## Maximum zone-centre phonon frequency without LO shift and minimum optical phonon frequency of crystals of space group Pmm2 that contain tungsten

For 11 crystals of space group Pmm2 that contain tungsten, we calculated maximum zone-centre phonon frequency without LO shift and minimum optical phonon frequency with PET-OMat-S in UPET. The results are in the table. Unlike the other columns, the mean atomic mass follows directly from the formula.

```json
[
  {"crystal": "Zr2TiWSi4", "max. phonon at Γ, no LO shift (cm⁻¹)": 394.33, "mean atomic mass (u)": 65.81, "min. optical phonon at Γ (cm⁻¹)": 71},
  {"crystal": "Ru12WMo3", "max. phonon at Γ, no LO shift (cm⁻¹)": 213.67, "mean atomic mass (u)": 105.28, "min. optical phonon at Γ (cm⁻¹)": 84},
  {"crystal": "Ti2W2Si3Ge", "max. phonon at Γ, no LO shift (cm⁻¹)": 409.84, "mean atomic mass (u)": 77.54, "min. optical phonon at Γ (cm⁻¹)": 98},
  {"crystal": "Ti3WSi4", "max. phonon at Γ, no LO shift (cm⁻¹)": 421.42, "mean atomic mass (u)": 54.97, "min. optical phonon at Γ (cm⁻¹)": 122},
  {"crystal": "TaWCN", "max. phonon at Γ, no LO shift (cm⁻¹)": 689.71, "mean atomic mass (u)": 97.70, "min. optical phonon at Γ (cm⁻¹)": 171},
  {"crystal": "PtIrWMo", "max. phonon at Γ, no LO shift (cm⁻¹)": 201.49, "mean atomic mass (u)": 166.77, "min. optical phonon at Γ (cm⁻¹)": 98},
  {"crystal": "TaWAs2", "max. phonon at Γ, no LO shift (cm⁻¹)": 262.21, "mean atomic mass (u)": 128.66, "min. optical phonon at Γ (cm⁻¹)": 76},
  {"crystal": "Al3Ru2W3", "max. phonon at Γ, no LO shift (cm⁻¹)": 370.16, "mean atomic mass (u)": 104.33, "min. optical phonon at Γ (cm⁻¹)": -86},
  {"crystal": "AlWN2", "max. phonon at Γ, no LO shift (cm⁻¹)": 608.10, "mean atomic mass (u)": 59.71, "min. optical phonon at Γ (cm⁻¹)": 138},
  {"crystal": "AgIrWMo", "max. phonon at Γ, no LO shift (cm⁻¹)": 232.46, "mean atomic mass (u)": 144.97, "min. optical phonon at Γ (cm⁻¹)": 86},
  {"crystal": "TaWN2", "max. phonon at Γ, no LO shift (cm⁻¹)": 591.47, "mean atomic mass (u)": 98.20, "min. optical phonon at Γ (cm⁻¹)": 142}
]
```

In most cases, the crystal with the higher mean atomic mass has the lower maximum zone-centre phonon frequency without LO shift. Compare TaWCN and Ti3WSi4. TaWCN has a higher mean atomic mass (97.70 u, against 54.97 u for Ti3WSi4), but a higher maximum zone-centre phonon frequency without LO shift (689.71 cm⁻¹, against 421.42 cm⁻¹).

The 3 crystals that contain nitrogen have a mean maximum zone-centre phonon frequency without LO shift of 629.76 cm⁻¹. For the others, the mean is 313.20 cm⁻¹. Of all crystals here, TaWCN has the highest maximum zone-centre phonon frequency without LO shift (689.71 cm⁻¹) and PtIrWMo the lowest maximum zone-centre phonon frequency without LO shift (201.49 cm⁻¹). The table lists phonon frequencies. A negative entry is an imaginary frequency. It shows that the structure is not stable in this form. Whether every crystal here can be made is not clear from these calculations. Some are hypothetical.